Table of band gap, ionisation energy and electron affinity for films with (001) faces

Included here are 15 films with (001) faces, each with its band gap, ionisation energy and electron affinity. The calculations were carried out in VASP 6.6.1 at the SCAN level. Geometry relaxation was done separately with r2SCAN, and the resulting structures were used as they stood.

| crystal | crystal structure | film | band gap (eV) | ionisation energy (eV) | electron affinity (eV) |
|---|---|---|---|---|---|
| PbO2(001) | rutile | 6.8 Å | 0.2 | 7.1 | 6.8 |
| YN(001) | rock salt | 17.2 Å | 0.6 | 3.4 | 2.8 |
| CuAgCl2(001) | – | 11 Å, Cu at the surface | 0.8 | 5.4 | 4.6 |
| PbSe(001) | rock salt | 6.2 Å | 1.5 | 4.6 | 3.1 |
| BaO(001) | rock salt | 8.2 Å | 2.4 | 3.2 | 0.8 |
| BiVO4(001) | I4_1/a | 11.6 Å | 2.4 | 7.5 | 5.1 |
| YbS(001) | rock salt | 8.5 Å | 2.5 | 5.2 | 2.6 |
| MgSe(001) | rock salt | 10.9 Å | 2.6 | 5.6 | 3.0 |
| GeO2(001) | P4_12_12 | 18.0 Å | 2.7 | 8.3 | 5.7 |
| ZrTiO4(001) | P2_1 | 10.2 Å | 3.0 | 4.2 | 1.3 |
| TiO2(001) | Pnma | 18.1 Å | 3.0 | 6.9 | 3.9 |
| BaTeO3(001) | P2_1/m | 13.5 Å | 3.0 | 5.3 | 2.3 |
| Ta2O5(001) | C2/c | 13.4 Å | 3.2 | 8.8 | 5.6 |
| Al2Ge2O7(001) | C2/c | 13.7 Å | 4.0 | 8.2 | 4.2 |
| CaBr2(001) | rutile | 4.4 Å | 5.4 | 7.7 | 2.3 |

As a rule, though not without exception, a larger electron affinity is accompanied by a higher ionisation energy in this set. One counter-example is CuAgCl2(001), whose electron affinity of 4.6 eV is larger than the 2.3 eV of CaBr2(001). Even so, its ionisation energy is lower, at 5.4 eV compared with 7.7 eV. The largest electron affinity in the table belongs to PbO2(001) (6.8 eV), and the smallest to BaO(001) (0.8 eV).